For 11 films with (11-20) faces, we calculated electron affinity, minimum direct gap, ionisation energy and surface energy with LDA, using GPAW. The results are given in the following table.

```
crystal	crystal structure	film	electron affinity (eV)	minimum direct gap (eV)	ionisation energy (eV)	surface energy (J/m²)
MgZnO2(11-20)	R-3m	4.5 Å	4.3	0.3	4.6	2.204
Ga2BiAs(11-20)	R3m	8.4 Å	4.1	0.7	4.6	0.517
ZnCdO2(11-20)	R3m	10.0 Å	5.3	0.7	6.0	0.879
GaAuTe2(11-20)	P3m1	8.8 Å	4.5	0.9	5.2	0.178
AlGa2Sb3(11-20)	P3m1	8.6 Å	4.3	1.0	4.8	0.659
Al2BiAs(11-20)	R3m	8.4 Å	4.3	1.1	4.9	0.579
CdHgTeSe(11-20)	P3m1	6.6 Å	4.4	1.3	5.7	0.291
NaAlSeS(11-20)	R3m	16.2 Å	3.3	1.9	5.1	0.597
MgZnSe2(11-20)	R3m	6.1 Å	3.8	2.2	6.0	0.559
NaCNO(11-20)	R3m	6.9 Å	1.9	4.6	6.5	0.295
Sr2CaF6(11-20)	P-3m1	5.9 Å	1.1	5.5	6.6	0.738
```

When the crystals are compared pairwise, the one with the larger minimum direct gap mostly has the smaller electron affinity. An exception is found in CdHgTeSe(11-20) and Ga2BiAs(11-20). The minimum direct gap is 1.3 eV for CdHgTeSe(11-20) and 0.7 eV for Ga2BiAs(11-20), so CdHgTeSe(11-20) has the larger minimum direct gap, while its electron affinity, 4.4 eV, is larger than that of Ga2BiAs(11-20), 4.1 eV. The electron affinity ranges from 1.1 eV for Sr2CaF6(11-20) to 5.3 eV for ZnCdO2(11-20).